Crystals of space group P4/mmm that contain sulfur: lattice parameter a and density

CP2K 2026.2 calculations with PBE+D3 gave the lattice parameter a and density of the 10 crystals of space group P4/mmm that contain sulfur tabulated below. The formula, not the calculation, gives the mean atomic mass.

```json
[
  {"crystal": "Zn4Bi2S", "a (Å)": 5.602, "density (g/cm³)": 6.8, "mean atomic mass (u)": 101.65},
  {"crystal": "Mg3ZnSe2S2", "a (Å)": 5.326, "density (g/cm³)": 3.9, "mean atomic mass (u)": 45.04},
  {"crystal": "Zn4As2S", "a (Å)": 5.153, "density (g/cm³)": 5.4, "mean atomic mass (u)": 63.35},
  {"crystal": "Zn4P2S", "a (Å)": 5.007, "density (g/cm³)": 4.8, "mean atomic mass (u)": 50.79},
  {"crystal": "AlPbS2F", "a (Å)": 4.830, "density (g/cm³)": 5.9, "mean atomic mass (u)": 63.46},
  {"crystal": "BaPbSO2", "a (Å)": 4.465, "density (g/cm³)": 6.5, "mean atomic mass (u)": 81.72},
  {"crystal": "BaSnSO2", "a (Å)": 4.286, "density (g/cm³)": 5.7, "mean atomic mass (u)": 64.02},
  {"crystal": "BaGeSO2", "a (Å)": 4.180, "density (g/cm³)": 5.5, "mean atomic mass (u)": 54.80},
  {"crystal": "BaSiSO2", "a (Å)": 4.032, "density (g/cm³)": 5.2, "mean atomic mass (u)": 45.89},
  {"crystal": "RbCu4S3", "a (Å)": 3.872, "density (g/cm³)": 5.0, "mean atomic mass (u)": 54.48}
]
```

Of these crystals, Zn4Bi2S has the largest lattice parameter a, at 5.602 Å, and RbCu4S3 the smallest lattice parameter a, at 3.872 Å. No clear link between lattice parameter a and mean atomic mass appears here. Averaged over the 4 crystals that contain zinc, the lattice parameter a is 5.272 Å. Over the others it is 4.277 Å. Series with one element going down a group: BaSiSO2 4.032 Å, BaGeSO2 4.180 Å, BaSnSO2 4.286 Å, BaPbSO2 4.465 Å. The lattice parameter a rises throughout.